**Mean nearest-neighbour distance, minimum direct gap, layer spacing and interlayer binding energy for sheets that contain selenium**

Listed below are 8 sheets that contain selenium. For each, the mean nearest-neighbour distance, minimum direct gap, layer spacing and interlayer binding energy were calculated with LDA, using CP2K 2026.2.

<table>
<tr><th>crystal</th><th>form</th><th>mean nearest-neighbour distance (Å)</th><th>minimum direct gap (eV)</th><th>layer spacing (Å)</th><th>binding energy of the two layers (J/m²)</th></tr>
<tr><td>Bi2Se3</td><td>parallel, Se over a deeper Se</td><td>2.88</td><td>0.5</td><td>9.325</td><td>0.29</td></tr>
<tr><td>GaSbSe2S</td><td>parallel, Se over Se</td><td>2.61</td><td>0.9</td><td>8.871</td><td>0.24</td></tr>
<tr><td>MoSe2</td><td>turned 180°, Se over a hollow</td><td>2.51</td><td>1.6</td><td>6.502</td><td>0.19</td></tr>
<tr><td>InSe</td><td>turned 180°, Se over In</td><td>2.63</td><td>1.1</td><td>8.310</td><td>0.16</td></tr>
<tr><td>BiSbTeSe2</td><td>turned 180°, Se over Se</td><td>2.88</td><td>0.8</td><td>10.649</td><td>0.11</td></tr>
<tr><td>In2SeS</td><td>parallel, S over Se</td><td>2.56</td><td>1.3</td><td>8.885</td><td>0.08</td></tr>
<tr><td>Ga2SeS</td><td>parallel, Se over S</td><td>2.38</td><td>1.9</td><td>8.415</td><td>0.08</td></tr>
<tr><td>GaInSe2</td><td>parallel, Se over Se</td><td>2.53</td><td>1.3</td><td>8.838</td><td>0.08</td></tr>
</table>

The minimum direct gap mostly falls as the mean nearest-neighbour distance rises. Crystals with a larger mean nearest-neighbour distance usually show a smaller minimum direct gap. InSe and GaSbSe2S form an exception. The mean nearest-neighbour distance of InSe is 2.63 Å, against 2.61 Å for GaSbSe2S. The minimum direct gap of InSe is 1.1 eV, which is larger than the 0.9 eV of GaSbSe2S.